**Calculated mean nearest-neighbour distance, maximum atomic spin moment, formation energy and density for crystals of space group P2/m**

The table below lists the mean nearest-neighbour distance, maximum atomic spin moment, formation energy and density of 11 crystals of space group P2/m, all of which I calculated with rev-vdW-DF2 in VASP.

```
crystal,mean nearest-neighbour distance (Å),max. spin moment of an atom (μB),formation energy (eV/atom),density (g/cm³)
NbCrSe2S2,2.4302,2.397,-0.798,5.20
NbCrTe4,2.7221,2.575,-0.257,6.94
VPtTe4,2.7098,1.578,-0.276,8.11
MnZnBr4,2.6479,4.385,-1.005,4.71
MnCdCl4,2.5569,4.436,-1.190,3.60
CrPtS4,2.3693,2.495,-0.543,5.94
VPtS4,2.3830,1.102,-0.647,5.74
ZrVSe4,2.5644,1.170,-0.981,5.70
TaCrTe4,2.7260,2.667,-0.216,7.74
NbFeSe2S2,2.3707,0.771,-0.679,5.49
CoNiBr4,2.5372,2.376,-0.543,5.22
```

On the whole, the density is higher where the formation energy is higher. The tendency does not hold for CoNiBr4 and ZrVSe4: with -0.543 eV/atom the formation energy of CoNiBr4 is higher than the -0.981 eV/atom of ZrVSe4, while the density of CoNiBr4, 5.22 g/cm³, is lower than that of ZrVSe4, 5.70 g/cm³.

The 3 crystals that contain tellurium have a mean density of 7.60 g/cm³. The others average 5.20 g/cm³. The highest density in the table belongs to VPtTe4 (8.11 g/cm³), the lowest to MnCdCl4 (3.60 g/cm³).